Calculated maximum gap near the Fermi level and maximum atomic spin moment for sulfur-doped crystals

For each of 6 sulfur-doped crystals, the maximum gap near the Fermi level and maximum atomic spin moment were calculated with LDA, using SIESTA, and are entered in the table. All crystal structures had first been relaxed with PBEsol.

```
crystal   crystal structure                                                               defect  max. gap near the Fermi level (eV)  max. spin moment of an atom (μB)
Sr2BBrN2               R-3m                                            S-doped, cell of 24 atoms                                 2.6                             0.243
PbF2                   R-3m     S-doped, −3% biaxial strain in the (111) plane, cell of 24 atoms                                 2.9                             0.477
Rb2ICl               P4/mmm                                            S-doped, cell of 32 atoms                                 3.0                             0.755
MgF2               P4_2/mnm     S-doped, −1% biaxial strain in the (001) plane, cell of 24 atoms                                 3.6                             0.756
KI                     Immm  S-doped, −2.25% biaxial strain in the (110) plane, cell of 32 atoms                                 3.4                             0.806
RbK2Cl3              I4/mmm                                            S-doped, cell of 30 atoms                                 3.7                             0.887
```

Where the maximum gap near the Fermi level is larger, the maximum atomic spin moment tends to be larger as well. Against the trend, S-doped MgF2 has a maximum atomic spin moment of 0.756 μB, smaller than the 0.806 μB of S-doped KI, even though its maximum gap near the Fermi level of 3.6 eV is larger than the 3.4 eV of S-doped KI. Range of maximum gap near the Fermi level: from 2.6 eV for S-doped Sr2BBrN2 up to 3.7 eV for S-doped RbK2Cl3.